Films with (11-20) faces, calculated band gap, ionisation energy and electron affinity

Below are band gap, ionisation energy and electron affinity for 7 films with (11-20) faces. These are calculated values, obtained with PBEsol in VASP. Structures were taken from an earlier relaxation with PBE.

```
crystal             crystal structure                    film  band gap (eV)  ionisation energy (eV)  electron affinity (eV)
CdPbTeS(11-20)                    R3m                   6.4 Å          1.798                   5.090                    3.29
LiScS2(11-20)                    R-3m                   3.7 Å          2.850                   6.278                    3.43
LiGaSe2(11-20)                    R3m                   4.1 Å          2.552                   6.300                    3.75
SnGeSiC(11-20)                    R3m                   3.8 Å          0.817                   4.909                    4.09
AlInP2(11-20)                     R3m                  10.1 Å          1.076                   5.465                    4.39
Li2Ga2TeSe3(11-20)                  –  8 Å, Te at the surface          1.191                   5.678                    4.49
AlInAsP(11-20)                    R3m                   6.2 Å          0.493                   5.301                    4.81
```

The band gap and the ionisation energy tend to increase together in this table. An exception: CdPbTeS(11-20) has a larger band gap than AlInP2(11-20) (1.798 eV against 1.076 eV), yet its ionisation energy of 5.090 eV is lower than the 5.465 eV of AlInP2(11-20). Of the crystals listed, 3 contain lithium. Their mean ionisation energy is 6.085 eV, against 5.191 eV for the others.